Listed here are 18 crystals that contain fluorine together with their minimum direct gap, formation energy and mean nearest-neighbour distance, as calculated in VASP 6.6.1 at the rev-vdW-DF2 level.

\begin{tabular}{lrrrr}
\hline
crystal & structure & minimum direct gap (eV) & formation energy (eV/atom) & mean nearest-neighbour distance (Å) \\
\hline
ScNbF8 & Amm2 & 4.105 & -3.4706 & 1.958 \\
Li2MgZnF6 & P4/mmm & 5.557 & -2.8272 & 2.116 \\
MgGeF4 & Pmn2\_1 & 4.316 & -2.7905 & 2.008 \\
PbF2 & Pnma & 4.543 & -2.4739 & 2.465 \\
SnF4 & I4/mmm & 3.255 & -2.4411 & 1.972 \\
SnF2 & P2\_12\_12\_1 & 3.843 & -2.3741 & 2.147 \\
ZnPb2F6 & Immm & 3.946 & -2.3663 & 2.231 \\
ZnSn2F6 & Immm & 3.241 & -2.2963 & 2.157 \\
GeF2 & rutile & 3.052 & -2.0435 & 2.217 \\
NaScH2F2 & R3m & 3.290 & -1.9750 & 2.105 \\
SrBiS2F & P4/nmm & 0.781 & -1.9470 & 2.573 \\
MgAu2F12 & P-4m2 & 1.263 & -1.3582 & 1.963 \\
GeSnI2F2 & R-3m & 2.046 & -1.2728 & 2.772 \\
BeCdH2F2 & Cmmm & 3.306 & -1.2414 & 1.587 \\
MgAg2F12 & P-4m2 & 0.651 & -1.2188 & 1.948 \\
PtAsF & P3m1 & 1.507 & -0.8164 & 2.410 \\
Ge2AsF & Pmn2\_1 & 1.045 & -0.6559 & 2.329 \\
AuBiNF & P3m1 & 0.821 & -0.0136 & 2.206 \\
\hline
\end{tabular}

Where the formation energy is higher, the minimum direct gap is usually smaller, although the relation is not strict. The tendency does not hold for BeCdH2F2 and GeF2. Although BeCdH2F2 has a higher formation energy (-1.2414 eV/atom, against -2.0435 eV/atom for GeF2), its minimum direct gap of 3.306 eV is larger than the 3.052 eV of GeF2. Comparing PtAsF with SrBiS2F gives a further exception. Although the formation energy is higher for PtAsF (-0.8164 eV/atom) than for SrBiS2F (-1.9470 eV/atom), the minimum direct gap of PtAsF (1.507 eV) is larger than that of SrBiS2F (0.781 eV). The largest minimum direct gap here belongs to Li2MgZnF6 (5.557 eV), and the smallest to MgAg2F12 (0.651 eV).